# Calculated band gaps for crystals of space group R-3m that contain sulfur

This brief covers 8 crystals of space group R-3m that contain sulfur. Their band gaps were calculated with PBE, run in FLEUR MaX-R8.1. The crystal structures had been relaxed beforehand with PBEsol. The mean atomic mass is not a calculated result but follows from the formula.

```json
[
  {"crystal": "TlBiS2", "band gap (eV)": 0.25, "mean atomic mass (u)": 119.4},
  {"crystal": "In2TeS", "band gap (eV)": 0.00, "mean atomic mass (u)": 97.3},
  {"crystal": "MgPb3S4", "band gap (eV)": 0.31, "mean atomic mass (u)": 96.8},
  {"crystal": "Cd2TeS", "band gap (eV)": 0.00, "mean atomic mass (u)": 96.1},
  {"crystal": "RbBiS2", "band gap (eV)": 1.42, "mean atomic mass (u)": 89.6},
  {"crystal": "KBiS2", "band gap (eV)": 1.50, "mean atomic mass (u)": 78.0},
  {"crystal": "NaBiS2", "band gap (eV)": 1.50, "mean atomic mass (u)": 74.0},
  {"crystal": "LiBiS2", "band gap (eV)": 1.39, "mean atomic mass (u)": 70.0}
]
```

Where the mean atomic mass is higher, the band gap is mostly smaller. For KBiS2 and LiBiS2 the order is different: KBiS2 has the higher mean atomic mass (78.0 u versus 70.0 u), while its band gap (1.50 eV) is larger than that of LiBiS2 (1.39 eV). Of the entries, 5 contain bismuth. Their mean band gap is 1.21 eV, compared with 0.10 eV for the others.